Listed below are 9 films with (101) faces with their density of states near the Fermi level, work function and surface energy, each worked out in Quantum ESPRESSO with PBE.

```
crystal       crystal structure    film  DOS within 0.2 eV of the Fermi level (states/eV per atom)  work function (eV)  surface energy (J/m²)
Zr2Ni(101)               I4/mcm   8.2 Å                                                      1.278                3.52                   1.75
Nb2WMo2(101)             I4/mmm  12.6 Å                                                      0.805                3.50                   3.09
HfNbO4(101)              P4/mmm  11.6 Å                                                      0.775                3.83                   0.84
LaRu2P2(101)             I4/mmm  11.4 Å                                                      0.694                4.59                   1.49
HfWO4(101)               P4/mmm   8.7 Å                                                      0.589                3.83                   0.87
ZnIn2(101)               I4/mcm   6.6 Å                                                      0.536                4.05                   0.44
TaSi2(101)               I4/mmm   9.1 Å                                                      0.512                4.80                   2.07
PdPb2(101)               I4/mcm   4.5 Å                                                      0.511                4.02                   0.48
YCo2B2(101)              I4/mmm   6.6 Å                                                      0.485                4.82                   2.44
```

A larger work function mostly goes with a lower density of states near the Fermi level in this table, although the trend is not strict. LaRu2P2(101) goes against this: its work function is larger than that of PdPb2(101) (4.59 eV against 4.02 eV), yet its density of states near the Fermi level is higher (0.694 states/eV per atom against 0.511 states/eV per atom). With work function values of 3.52 eV and 3.50 eV, Zr2Ni(101) and Nb2WMo2(101) are hard to tell apart, but their density of states near the Fermi level of 1.278 states/eV per atom and 0.805 states/eV per atom sets them clearly apart. Looking down the density of states near the Fermi level column, the largest value belongs to Zr2Ni(101) (1.278 states/eV per atom) and the smallest to YCo2B2(101) (0.485 states/eV per atom).